## Surface energy and mean nearest-neighbour distance for a set of films with (10-10) faces

For 18 films with (10-10) faces I calculated the surface energy and mean nearest-neighbour distance with SevenNet-0, running the calculations in SevenNet. The table lists the results.

```
crystal	crystal structure	film	surface energy (J/m²)	mean nearest-neighbour distance (Å)
Fe2Si(10-10)	P-3m1	6.8 Å	1.758	2.329
Al3Cu(10-10)	P-3m1	4.8 Å	0.754	2.498
FeNi(10-10)	R-3m	4.3 Å	2.131	2.418
ZnO(10-10)	wurtzite	11.2 Å	0.831	1.948
Mg3N2(10-10)	P6_3/mmc	9.0 Å	1.102	2.068
NiRu(10-10)	R-3m	6.0 Å	2.350	2.480
TiMoN2(10-10)	P-3m1	7.4 Å	1.235	2.067
LiC6(10-10)	P6/mmm	3.7 Å	3.600	1.457
TiSe(10-10)	NiAs type	5.8 Å	0.394	2.589
Co2Rh(10-10)	P-3m1	8.9 Å	1.865	2.432
ZrTi2N3(10-10)	P-3m1	8.0 Å	2.217	2.048
AlN(10-10)	wurtzite	13.5 Å	2.082	1.857
ScGa2InO6(10-10)	P-3m1	11.5 Å	0.878	1.980
Mg3Zn2CdO6(10-10)	P31m	14.9 Å	1.067	1.985
CoSn(10-10)	P6/mmm	10.5 Å	1.291	2.559
BeO(10-10)	wurtzite	7.0 Å	1.210	1.572
In3Ni2(10-10)	P-3m1	3.8 Å	0.975	2.560
Ca2PbF6(10-10)	P-3m1	10.4 Å	0.567	2.300
```

- Knowing the mean nearest-neighbour distance of a crystal in this table tells little about its surface energy.
- Al3Cu(10-10) and NiRu(10-10) show how far apart the surface energy can be at nearly equal mean nearest-neighbour distance: 2.498 Å and 2.480 Å for the mean nearest-neighbour distance, 0.754 J/m² and 2.350 J/m² for the surface energy.
- The mean nearest-neighbour distance is largest for TiSe(10-10), at 2.589 Å, and smallest for LiC6(10-10), at 1.457 Å.